The ionisation energy and band gap given below for 9 films with (100) faces were obtained from LDA calculations performed with SIESTA 5.4.2. Prior to these calculations, the geometries were optimised with PBEsol.

| crystal | crystal structure | film | ionisation energy (eV) | band gap (eV) |
|---|---|---|---|---|
| TaAlO4(100) | C2/m | 11.6 Å | 7.84 | 3.7 |
| HfO2(100) | Pca2_1 | 10.4 Å | 7.37 | 4.0 |
| MgZnO2(100) | Pmmn | 7.5 Å | 4.70 | 0.7 |
| Li3Al2GaO6(100) | C2/m | 4.3 Å | 4.88 | 2.3 |
| InAlN2(100) | Pna2_1 | 5.7 Å | 5.68 | 1.4 |
| MgSiO3(100) | C2/m | 20.7 Å | 6.78 | 3.1 |
| TaNO(100) | C2/m | 12.4 Å | 7.03 | 2.1 |
| YAgTe2(100) | P-42_1m | 10.4 Å | 5.26 | 0.5 |
| Sr2MgWO6(100) | I4/m | 11.1 Å | 5.43 | 1.7 |

The values of ionisation energy span the interval between 4.70 eV, for MgZnO2(100), and 7.84 eV, for TaAlO4(100). As a rule, though not in every case, the ionisation energy is higher for crystals whose band gap is larger. Li3Al2GaO6(100) and InAlN2(100) depart from this trend: Li3Al2GaO6(100) has the larger band gap (2.3 eV against 1.4 eV), yet its ionisation energy is lower (4.88 eV against 5.68 eV).